### Point defects in crystals that contain niobium: density of states near the Fermi level and change in volume per atom

For 10 point defects in crystals that contain niobium I have computed the density of states near the Fermi level and change in volume per atom with r2SCAN, using VASP 6.6.1. The results are collected in the table below.

```
crystal,crystal structure,defect,DOS within 0.4 eV of the Fermi level (states/eV per atom),change in volume (%)
Ta3Nb2N5,Amm2,20% S,0.22,8.9
NbAlWC,P6_3mc,"Pb-doped, cell of 32 atoms",0.47,1.9
Nb4CN,P2_1/m,12.5% Hf,0.39,1.5
HfNbC2,R-3m,"Zr-doped, cell of 28 atoms",0.27,1.1
TiTaNb4N6,P3m1,5.56% C,0.30,0.4
Zr2NbC2N,P-3m1,"Ta-doped, cell of 24 atoms",0.25,-0.1
Nb2AsC,P6_3/mmc,12.5% N,0.35,-0.2
Nb3Ir,Pm-3n,"W-doped, cell of 32 atoms",0.68,-0.4
HfTaNbC3,I4mm,"Ti-doped, cell of 30 atoms",0.29,-0.5
TaNbSe8,P422,12.5% S,0.25,-2.2
```

The change in volume per atom ranges from -2.2 % for TaNbSe8 with 12.5% S to 8.9 % for Ta3Nb2N5 with 20% S. I have looked for a pattern linking change in volume per atom and density of states near the Fermi level in these data and found none that is clear. Averaged over the 4 crystals that contain nitrogen, the change in volume per atom is 2.7 %. For the remaining crystals the mean is -0.1 %.